## Table of calculated elastic constant C33, Poisson's ratio and elastic constant C44 for crystals of three elements

For 8 crystals of three elements, the elastic constant C33, Poisson's ratio and elastic constant C44 were calculated with WC using SIESTA. The results are collected in the following table.

```
crystal   structure  C33 (GPa)  Poisson's ratio  C44 (GPa)
MgZrN2         R-3m     339.76            0.208     100.80
LiBeAs       P4/nmm     114.60            0.243      37.02
NbWSi         P-62m     341.89            0.286     146.79
ScGaO3         R-3c     183.29            0.302      70.78
LuTeF          R-3m     165.72            0.342      10.62
TlCuTe2       P-4m2      55.68            0.344      22.09
BaAu2Se2     I4/mmm      95.72            0.375      12.57
Ti2N2O       I4/mmm     251.65            0.391      27.19
```

- The elastic constant C33 ranges from 55.68 GPa for TlCuTe2 to 341.89 GPa for NbWSi.
- A higher elastic constant C44 mostly goes together with a higher elastic constant C33 in this table.
- The tendency does not hold for TlCuTe2 and LuTeF: with 22.09 GPa the elastic constant C44 of TlCuTe2 is higher than the 10.62 GPa of LuTeF, while the elastic constant C33 of TlCuTe2, 55.68 GPa, is lower than that of LuTeF, 165.72 GPa.